This table holds volumes per atom of 11 crystals that contain nickel. None of it is measured. I calculated everything with PBEsol in VASP 6.6.1. Unlike the other columns, the mean atomic mass needs no calculation. The formula gives it.

| crystal | structure | volume per atom (Å³) | mean atomic mass (u) |
|---|---|---|---|
| Ni2AuSn3 | P6_3/mmc | 18.4 | 111.75 |
| Ni3Cu2AuSn2 | Pm | 13.9 | 92.20 |
| Cd3Ni3Se4 | Pm | 19.4 | 82.92 |
| NiPd | R-3m | 12.7 | 82.56 |
| TaCoNi3Ge | P3m1 | 12.0 | 81.43 |
| Al6NiPt2Ru3 | Cmmm | 13.3 | 76.16 |
| CoNi4 | I4/m | 10.4 | 58.74 |
| FeCo2Ni3 | C2/m | 10.5 | 58.30 |
| CoNiSi2 | Pmc2_1 | 11.6 | 43.45 |
| CoNiB2 | P2_1/m | 7.7 | 34.81 |
| FeNiC2O6 | R-3 | 9.1 | 23.46 |

A larger volume per atom tends to go with a higher mean atomic mass, though not in every case. One exception: CoNiSi2 has a larger volume per atom than CoNi4, 11.6 Å³ against 10.4 Å³, but its mean atomic mass is lower, 43.45 u against 58.74 u. Cd3Ni3Se4 has the largest volume per atom in the table, 19.4 Å³. CoNiB2 has the smallest, 7.7 Å³.